## The formation energy, maximum zone-centre phonon frequency without LO shift and volume per atom of crystals of three elements

Calculations with PET-MAD-S 1.6 in UPET 0.3.1 yield the formation energy, maximum zone-centre phonon frequency without LO shift and volume per atom for 7 crystals of three elements. These values make up the table. Unlike the other columns, the mean atomic mass requires no calculation beyond the formula.

| crystal | formation energy (eV/atom) | max. phonon at Γ, no LO shift (cm⁻¹) | mean atomic mass (u) | volume per atom (Å³) |
|---|---|---|---|---|
| GaAs2N3 (Pm) | 0.2291 | 871 | 44 | 14.14 |
| LaTiSi2 (Pmc2_1) | -0.5362 | 392 | 61 | 21.27 |
| MgGeAs2 (I-42d) | -0.3455 | 292 | 62 | 24.80 |
| Ta3Al2C5 (C2/m) | -0.4225 | 771 | 66 | 10.53 |
| Ta5MoC6 (P-3m1) | -0.5955 | 630 | 89 | 10.97 |
| HgCdSe2 (P3m1) | -0.5089 | 180 | 118 | 29.33 |
| La4BiSb (I4mm) | -0.9943 | 117 | 148 | 33.45 |

The maximum zone-centre phonon frequency without LO shift is highest for GaAs2N3 (871 cm⁻¹). It is lowest for La4BiSb (117 cm⁻¹). On the whole, the crystals with the higher maximum zone-centre phonon frequency without LO shift are those with the smaller volume per atom. Compare GaAs2N3 with Ta3Al2C5. The maximum zone-centre phonon frequency without LO shift is 871 cm⁻¹ for GaAs2N3 and 771 cm⁻¹ for Ta3Al2C5. The volume per atom, however, is 14.14 Å³ for GaAs2N3 and 10.53 Å³ for Ta3Al2C5, so it is larger for GaAs2N3.